Each row holds one of 16 point defects in crystals that contain yttrium. The columns give change in volume per atom and distance to the site's neighbours. The values come from calculations with PBEsol in GPAW.

| crystal | crystal structure | defect | change in volume (%) | mean distance to neighbours (Å) |
|---|---|---|---|---|
| YPtSb | half-Heusler | 25% Ge | -1.56 | 2.78 |
| YGa3 | Cu3Au type | La-doped, cell of 32 atoms | 1.72 | 3.04 |
| Y4ZnP4O | P-43m | Cl-doped, cell of 40 atoms | 2.05 | 2.50 |
| Y2ScIn3N6 | C2 | 16.7% C | 1.83 | 2.38 |
| YAl3O6 | R3 | 16.7% Ge | 5.28 | 2.12 |
| Y5Si3 | P6_3/mcm | Ge-doped, cell of 32 atoms | 0.17 | 3.18 |
| YAs | rock salt | Sb-doped, cell of 32 atoms | 1.26 | 2.96 |
| Y2ScInO6 | R3 | 25% Zn | -2.96 | 2.16 |
| Y3Sc4N7 | C2/m | 14.3% O | -0.89 | 2.35 |
| YPtBi | half-Heusler | Ag-doped, cell of 24 atoms | 1.20 | 2.93 |
| YAl3 | Cu3Au type | Pb-doped, cell of 32 atoms | 1.77 | 3.08 |
| YSi2 | P6/mmm | 12.5% Ge | 1.42 | 2.43 |
| YS | rock salt | Te-doped, cell of 32 atoms | 2.45 | 2.92 |
| NaLiY2S4 | C2/m | 25% Hf | -3.83 | 2.58 |
| LiYZrHf | P3m1 | 25% Ta | -1.98 | 3.12 |
| YSc5N6 | P-3m1 | 16.7% O | -0.51 | 2.29 |

No clear link between the distance to the site's neighbours and the change in volume per atom appears in these data. Of the crystals in the table, Ge-doped Y5Si3 has the largest distance to the site's neighbours, at 3.18 Å. The smallest distance to the site's neighbours belongs to YAl3O6 with 16.7% Ge, at 2.12 Å.